Calculated minimum direct gaps for crystals of space group Cm

Below you find the minimum direct gaps for 8 crystals of space group Cm. The numbers are calculated values. We used HSE06 in the unnamed code. Mean atomic mass comes straight from the chemical formula, not from the calculations.

| crystal | mean atomic mass (u) | minimum direct gap (eV) |
|---|---|---|
| CuAg2C3S3N3 | 37.79 | 3.577 |
| Al5Ga3As4P4 | 47.98 | 1.089 |
| ZnCu2SnSe3S | 72.52 | 0.804 |
| CdCu2SnSe3S | 78.40 | 0.819 |
| ZnGaAgSe3 | 79.98 | 1.096 |
| MgInAgSe3 | 80.65 | 1.226 |
| CaInAgSe3 | 83.28 | 1.320 |
| InCdAgSe3 | 95.34 | 0.737 |

The largest minimum direct gap belongs to CuAg2C3S3N3 (3.577 eV). The smallest minimum direct gap belongs to InCdAgSe3 (0.737 eV). In this table, the mean atomic mass and the minimum direct gap show no clear relation.